## Minimum direct gap and mean nearest-neighbour distance of crystals of space group C2/m

The table holds minimum direct gap and mean nearest-neighbour distance for 6 crystals of space group C2/m. The values come from PBE calculations run in GPAW 26.7.0.

\begin{tabular}{lrr}
\hline
crystal & minimum direct gap (eV) & mean nearest-neighbour distance (Å) \\
\hline
Na3HF2 & 4.277 & 2.35 \\
Rb2GeS3 & 2.281 & 2.61 \\
LiAg3I4 & 1.296 & 3.06 \\
LiAg3Br4 & 1.247 & 2.86 \\
Mg5Te3Se2 & 0.919 & 2.80 \\
Cu7AgO4 & 0.447 & 1.89 \\
\hline
\end{tabular}

In this table, minimum direct gap and mean nearest-neighbour distance show no clear relation. The largest minimum direct gap in the table belongs to Na3HF2 (4.277 eV), the smallest to Cu7AgO4 (0.447 eV).